### Calculated net spin moment per atom and formation energy of crystals of space group P2/c

Using VASP 6.6.1 with PBE+U, we computed net spin moment per atom and formation energy for 10 crystals of space group P2/c. The values follow. Mean atomic masses come directly from the formulas, not from the calculations.

```
crystal	mean atomic mass (u)	net moment per atom (μB)	formation energy (eV/atom)
NaVW2O8	47	0.00	-2.311
CrNiCu2O4	38	0.50	-1.397
K2VNiF8	28	0.25	-2.902
TlFe3O6	47	0.00	-1.449
Na2MnCoO4	28	0.38	-1.780
RbNb2CoO7	40	0.00	-2.505
Mn3CoCu2O8	34	0.86	-1.558
Li2VTlO4	42	0.00	-1.953
NaCrW2O8	48	0.00	-2.261
KV2MnO7	28	0.36	-2.278
```

Crystals whose mean atomic mass is higher tend to have a smaller net spin moment per atom. Compared with K2VNiF8, CrNiCu2O4 has a higher mean atomic mass (38 u, 28 u) and still a larger net spin moment per atom (0.50 μB, 0.25 μB). The 3 crystals that contain manganese have a mean net spin moment per atom of 0.53 μB, the others one of 0.11 μB.